## Calculated volume per atom, formation energy and band gap of crystals that contain cadmium

All entries are calculated values: the volume per atom, formation energy and band gap of 9 crystals that contain cadmium, computed with PBE using GPAW 26.7.0.

```
crystal,volume per atom (Å³),formation energy (eV/atom),band gap (eV)
ZnCdGeO4 (Pmma),12.152,-1.341,0.60
MgZn3Cd2O6 (Cm),13.655,-1.467,0.59
Cd2SnO4 (spinel),14.331,-1.214,0.15
Li2Cd4CuAu (R3m),17.945,-0.201,0.00
BaCd3S4 (Pm-3m),24.558,-0.724,0.00
InCd2SbS4Br2 (Cm),27.916,-0.589,1.31
Cd3Pb3Te3Se2S (Cm),28.547,-0.407,0.17
Cd5HgTe3S3 (P3m1),30.899,-0.438,0.00
MgCd3Te4 (Cm),35.546,-0.563,1.00
```

Among these crystals, Li2Cd4CuAu has the highest formation energy (-0.201 eV/atom) and MgZn3Cd2O6 the lowest formation energy (-1.467 eV/atom). A larger volume per atom is, for most entries, accompanied by a higher formation energy. This does not apply to every pair. MgCd3Te4 has a larger volume per atom than Li2Cd4CuAu (35.546 Å³ and 17.945 Å³) and nevertheless a lower formation energy (-0.563 eV/atom and -0.201 eV/atom). It is usual for PBE to give band gaps smaller than those measured.